## Calculated bulk modulus, density and elastic constant C44 for crystals of two elements

Calculated bulk modulus, density and elastic constant C44 for 8 crystals of two elements are tabulated here. Method: MACE-MPA-0+D3(BJ), program: MACE.

| crystal | structure | bulk modulus (GPa) | density (g/cm³) | C44 (GPa) |
|---|---|---|---|---|
| CaO | rock salt | 112.9 | 3.399 | 76.61 |
| SnS2 | CdI2 type | 42.2 | 4.559 | 13.37 |
| InTe | P6_3/mmc | 22.8 | 5.702 | 8.59 |
| SrO | rock salt | 91.9 | 5.030 | 54.40 |
| GeO2 | P3_121 | 46.8 | 4.205 | 32.90 |
| MgS | rock salt | 87.3 | 2.754 | 60.85 |
| BaO | rock salt | 68.6 | 5.979 | 31.65 |
| ZnSe | wurtzite | 66.6 | 5.229 | 22.85 |

Crystals with a higher elastic constant C44 mostly have a higher bulk modulus. Not every pair follows this. For GeO2 the elastic constant C44 is 32.90 GPa, for BaO it is 31.65 GPa, yet the bulk modulus of GeO2, at 46.8 GPa, is lower than the 68.6 GPa of BaO. The bulk modulus spans 22.8 GPa (InTe) to 112.9 GPa (CaO).